Calculated with MACE-MPA-0 in MACE 0.3.16, the density, elastic constant C11, formation energy and mean nearest-neighbour distance of 6 crystals that contain rhenium are collected in the table below.

```
crystal        structure  density (g/cm³)  C11 (GPa)  formation energy (eV/atom)  mean nearest-neighbour distance (Å)
FeRe2SnC          P4/mmm            14.32     541.48                        0.29                                 2.15
Ca2LiReO6          Fm-3m             5.27     154.94                       -2.38                                 2.07
V2Ga2CoRe3           R3m            12.99     404.02                       -0.10                                 2.55
Ca2TiReO6          Fm-3m             5.62     342.04                       -2.66                                 2.12
Be4GaRe            F-43m             8.29     326.06                       -0.07                                 2.27
NiReP       half-Heusler            11.25     194.05                        0.58                                 2.36
```

Crystals with a higher density mostly have a higher elastic constant C11 as well, though not in every case. Compare NiReP with Ca2TiReO6. The density of NiReP is higher (11.25 g/cm³ against 5.62 g/cm³), yet its elastic constant C11 (194.05 GPa) is lower than that of Ca2TiReO6 (342.04 GPa).